### Table of band gap and surface energy for films with (11-20) faces

Calculations with PBEsol in VASP 6.6.1 give the band gap and surface energy of 11 films with (11-20) faces. The table collects the results.

| crystal | crystal structure | film | band gap (eV) | surface energy (J/m²) |
|---|---|---|---|---|
| LiInS2(11-20) | R3m | 3.8 Å | 3.0 | 0.260 |
| ZnHgSeS(11-20) | R3m | 4.1 Å | 1.7 | 0.247 |
| AlGaSbP(11-20) | R3m | 4.2 Å | 1.6 | 0.484 |
| CdHgTeS(11-20) | P3m1 | 6.6 Å | 1.4 | 0.180 |
| InBP2(11-20) | R3m | 7.3 Å | 0.5 | 0.235 |
| Hf2HC(11-20) | R-3m | 4.9 Å | 0.0 | 2.870 |
| Cu2SeBr(11-20) | R3m | 7.7 Å | 0.0 | 0.311 |
| Al6Ag(11-20) | R-3 | 7.5 Å | 0.0 | 1.056 |
| InCuAgSn(11-20) | P3m1 | 4.3 Å | 0.0 | 0.807 |
| B5Sb2AsP2(11-20) | R3m | 5.2 Å | 0.0 | 1.370 |
| NiPt(11-20) | R-3m | 4.0 Å | 0.0 | 2.428 |

The band gap and the surface energy tend to move in opposite directions. Where the band gap is larger, the surface energy is mostly lower. Compare LiInS2(11-20) and CdHgTeS(11-20). The band gap of LiInS2(11-20) is larger, at 3.0 eV against 1.4 eV. Yet its surface energy is higher: 0.260 J/m² against 0.180 J/m². The 3 crystals that contain sulfur have a mean surface energy of 0.229 J/m². For the others, the mean is 1.195 J/m². Of all entries, Hf2HC(11-20) has the highest surface energy (2.870 J/m²). At the other end stands CdHgTeS(11-20), with 0.180 J/m².